Using VASP 6.6.1 with LDA, I calculated the formation energy, density and mean nearest-neighbour distance of 15 crystals of space group Pmc2_1, and these are the values. The mean atomic mass is taken from the formula and is not an output of the calculations.

| crystal | mean atomic mass (u) | formation energy (eV/atom) | density (g/cm³) | mean nearest-neighbour distance (Å) |
|---|---|---|---|---|
| NaLaI4 | 111.6 | -1.74 | 5.04 | 3.154 |
| LiLaI4 | 108.9 | -1.71 | 5.06 | 2.935 |
| Ta3NbPt2 | 171.0 | -0.34 | 16.97 | 2.656 |
| Ti3NbPt2 | 104.4 | -0.58 | 11.12 | 2.640 |
| CsGe3P3 | 63.4 | -0.21 | 4.05 | 2.495 |
| HfTi3Si4 | 54.3 | -0.85 | 6.09 | 2.471 |
| ZrPt2Si3 | 94.3 | -0.74 | 9.91 | 2.444 |
| NbPt2Si3 | 94.6 | -0.73 | 10.53 | 2.443 |
| Pt2MoSi3 | 95.1 | -0.70 | 10.97 | 2.426 |
| PdPtSi2 | 89.4 | -0.68 | 10.20 | 2.414 |
| SrPbO2 | 81.7 | -2.25 | 8.12 | 2.380 |
| LiGe3P3 | 45.4 | -0.19 | 3.92 | 2.376 |
| Ni3PtGe4 | 82.7 | -0.42 | 10.12 | 2.340 |
| Mn2CoIrSi2 | 69.5 | -0.41 | 9.65 | 2.300 |
| HfTiO4 | 48.4 | -3.52 | 4.50 | 1.879 |

- Most crystals with a larger mean nearest-neighbour distance also have a higher mean atomic mass.
- Compared with Pt2MoSi3, CsGe3P3 has a larger mean nearest-neighbour distance (2.495 Å against 2.426 Å) and still a mean atomic mass that is lower (63.4 u against 95.1 u).
- NaLaI4 has the largest mean nearest-neighbour distance in the table (3.154 Å), and HfTiO4 has the smallest mean nearest-neighbour distance (1.879 Å).
- The mean nearest-neighbour distance hardly separates Ta3NbPt2 (2.656 Å) from Ti3NbPt2 (2.640 Å), but the mean atomic mass does, at 171.0 u and 104.4 u.